### Table of effective hole mass and minimum direct gap for crystals of three elements

The table lists effective hole mass and minimum direct gap for 13 crystals of three elements, all calculated at the mBJ level with VASP. Geometries come from an earlier relaxation with PBE.

```
crystal    structure  hole mass (mₑ)  minimum direct gap (eV)
YScN2           P3m1           0.537                    2.695
MgSiN2        Pna2_1           1.671                    5.698
Si2PbC3         Imm2           0.828                    1.288
YNbO4          P-4m2           1.570                    2.849
KBiO2           R-3m           2.610                    2.759
Al3PN2          Imm2           0.422                    0.684
LuNbO4         P-4m2           1.931                    2.913
Ga6P5N          C222           0.327                    1.687
Mg2ZnO3        P-3m1           1.404                    4.868
Zr3Hf2O10       R-3m           0.778                    4.952
Tl6TeO6          R-3           1.064                    2.297
TaNbN2          Imm2           0.209                    0.860
LiGaO2        Pna2_1           1.671                    5.277
```

Crystals with a larger minimum direct gap mostly have a larger effective hole mass as well, though not in every case. Compare Zr3Hf2O10 with KBiO2. The minimum direct gap of Zr3Hf2O10 is 4.952 eV, that of KBiO2 2.759 eV, and yet the effective hole mass of Zr3Hf2O10 (0.778 mₑ) is smaller than that of KBiO2 (2.610 mₑ). Averaged over the 7 crystals that contain oxygen, the effective hole mass is 1.575 mₑ, against 0.666 mₑ for the rest. At 2.610 mₑ, the effective hole mass of KBiO2 is the largest in the set, while TaNbN2 sits at the bottom with 0.209 mₑ.